**Calculated distance to the site's neighbours and change in volume per atom of point defects in crystals that contain carbon**

For 9 point defects in crystals that contain carbon, the distance to the site's neighbours and change in volume per atom given below were calculated with PET-OMAD-S using UPET.

\begin{tabular}{lrrrr}
\hline
crystal & crystal structure & defect & mean distance to neighbours (Å) & change in volume (\%) \\
\hline
SiGePbC & R3m & 25\% N & 1.7674 & 1.315 \\
Si2GeC3 & P3m1 & Ga-doped, cell of 24 atoms & 2.0218 & 1.269 \\
TiNbCN & P4/mmm & W-doped, cell of 32 atoms & 2.1538 & -0.514 \\
TaNbC & P3m1 & 11.1\% Hf & 2.2287 & 0.726 \\
Ca3Hf3Sn2C2 & P-4m2 & 8.33\% Ta & 2.2423 & -0.761 \\
Si2GeC & Pmm2 & 6.25\% P & 2.2911 & -0.166 \\
Si4GeC3 & Amm2 & Sn-doped, cell of 32 atoms & 2.3851 & 1.790 \\
Zr2CN & P-6m2 & O-doped, cell of 32 atoms & 2.4324 & 0.033 \\
WSiC2 & P6\_3mc & 25\% Bi & 2.5149 & 10.927 \\
\hline
\end{tabular}

Among these crystals the distance to the site's neighbours is largest for WSiC2 with 25% Bi (2.5149 Å) and smallest for SiGePbC with 25% N (1.7674 Å). Here change in volume per atom gives no clear indication of distance to the site's neighbours.